# Table of maximum shift of a host atom and gap between filled and empty levels for zinc interstitials

We calculated the maximum shift of a host atom and gap between filled and empty levels of 9 zinc interstitials with PBEsol in the unnamed code. The table collects the results.

| crystal | crystal structure | defect | max. shift of a host atom (Å) | gap between filled and empty levels (eV) |
|---|---|---|---|---|
| ZnS | P6_3mc | Zn interstitial, cell of 33 atoms | 0.3 | 0.1 |
| Zn6Se5S | P3m1 | Zn interstitial, cell of 49 atoms | 0.3 | 0.0 |
| MgZnSe2 | R3m | Zn interstitial, cell of 29 atoms | 0.3 | 0.9 |
| ScZnAlO4 | R3m | Zn interstitial, cell of 29 atoms | 0.4 | 1.3 |
| SrZnSbF | P4/nmm | Zn interstitial, cell of 33 atoms | 0.6 | 0.0 |
| Zn5Cd5Te8S2 | Cm | Zn interstitial, cell of 41 atoms | 1.2 | 0.7 |
| Mg2ZnCdO4 | P3m1 | Zn interstitial, cell of 33 atoms | 1.3 | 0.5 |
| ZnO | P4_2/mnm | Zn interstitial, +3% biaxial strain in the (001) plane, cell of 33 atoms | 1.4 | 0.1 |
| In2CdO4 | spinel | Zn interstitial, cell of 29 atoms | 1.5 | 0.0 |

The maximum shift of a host atom and the gap between filled and empty levels show no clear relation in this table.